Gap between filled and empty levels, change in volume per atom and distance to the site's neighbours across point defects in crystals that contain silicon

What follows is a table of 10 point defects in crystals that contain silicon. The gap between filled and empty levels, change in volume per atom and distance to the site's neighbours in it were calculated at the r2SCAN level with the unnamed plane-wave code.

```
crystal     crystal structure                      defect  gap between filled and empty levels (eV)  change in volume (%)  mean distance to neighbours (Å)
MgZnSiGeO6                 R3  Cd-doped, cell of 40 atoms                                      4.07                 2.521                            2.235
Ni2SiO4                spinel  Cr-doped, cell of 28 atoms                                      1.26                 1.818                            1.801
SrSi2                  P4_332  Ga-doped, cell of 24 atoms                                      0.00                 0.376                            2.448
SiC                    P6_3mc                    12.5% Sn                                      0.80                 6.509                            2.081
Ca3SiO                   Imma                       25% S                                      0.81                 9.009                            2.642
Si7Sn                      R3                      25% Al                                      0.00                -1.083                            2.486
WMoSi4                     P2  Ta-doped, cell of 36 atoms                                      0.00                 0.608                            2.633
Si4SnC5                 I-4m2  In-doped, cell of 50 atoms                                      0.00                 0.080                            2.169
CdAg2SiS4              Pmn2_1  Sb-doped, cell of 32 atoms                                      0.26                 2.813                            2.496
MgCu2SiS4              Pmn2_1   B-doped, cell of 32 atoms                                      0.00                -2.277                            1.951
```

Averaged over the 3 crystals that contain oxygen, the gap between filled and empty levels comes to 2.05 eV, compared with 0.15 eV for the remaining ones. There is a general tendency for the gap between filled and empty levels to be larger when the change in volume per atom is larger, but it is a tendency, not a strict rule. SiC with 12.5% Sn and Cd-doped MgZnSiGeO6 go against the trend. The change in volume per atom is larger for SiC with 12.5% Sn (6.509 % versus 2.521 %), but the gap between filled and empty levels of SiC with 12.5% Sn (0.80 eV) is smaller than that of Cd-doped MgZnSiGeO6 (4.07 eV).